**Calculated volume per atom and density of states near the Fermi level of crystals of space group Imma**

Listed below are 8 crystals of space group Imma. For each, the volume per atom and density of states near the Fermi level were calculated with PBE, using VASP.

```json
[
  {"crystal": "ZrTiMn", "volume per atom (Å³)": 16.462, "DOS within 0.2 eV of the Fermi level (states/eV per atom)": 0.95},
  {"crystal": "ZrVMn", "volume per atom (Å³)": 15.419, "DOS within 0.2 eV of the Fermi level (states/eV per atom)": 0.85},
  {"crystal": "YZnIn", "volume per atom (Å³)": 22.467, "DOS within 0.2 eV of the Fermi level (states/eV per atom)": 0.83},
  {"crystal": "YZnPb", "volume per atom (Å³)": 24.460, "DOS within 0.2 eV of the Fermi level (states/eV per atom)": 0.72},
  {"crystal": "HfMnW", "volume per atom (Å³)": 16.347, "DOS within 0.2 eV of the Fermi level (states/eV per atom)": 0.67},
  {"crystal": "LuAlSn", "volume per atom (Å³)": 22.666, "DOS within 0.2 eV of the Fermi level (states/eV per atom)": 0.43},
  {"crystal": "SiSn2", "volume per atom (Å³)": 30.549, "DOS within 0.2 eV of the Fermi level (states/eV per atom)": 0.11},
  {"crystal": "Si4C", "volume per atom (Å³)": 15.929, "DOS within 0.2 eV of the Fermi level (states/eV per atom)": 0.08}
]
```

Knowing the volume per atom of a crystal here gives no clear hint about its density of states near the Fermi level. SiSn2 has the largest volume per atom, with 30.549 Å³. ZrVMn has the smallest, with 15.419 Å³.